Below are 7 crystals of four elements. We calculated their band gap and effective hole mass with r2SCAN, using GPAW 26.7.0. The structures used here come from an earlier relaxation with PBE, which is another method.

```
crystal     structure  band gap (eV)  hole mass (mₑ)
CsRbPtCl6       F-43m           2.27           3.484
NaLiTa2O6          R3           3.79           2.726
BaLaGaO4         I4mm           3.51           1.571
ZrSnPb2O6        P4mm           2.67           1.081
Mg2ZnCdO4        P4mm           0.93           0.721
Al3Ga2InP6       P31m           1.88           0.329
AlGaSbAs         P3m1           0.61           0.153
```

The band gap is largest for NaLiTa2O6 (3.79 eV) and smallest for AlGaSbAs (0.61 eV). Compare the effective hole mass and band gap columns. Mostly, where the effective hole mass is larger, the band gap is larger too. The trend is not strict. For CsRbPtCl6 the effective hole mass is 3.484 mₑ, for BaLaGaO4 it is 1.571 mₑ. So CsRbPtCl6 has the larger effective hole mass. But the band gap of CsRbPtCl6 (2.27 eV) is smaller than that of BaLaGaO4 (3.51 eV).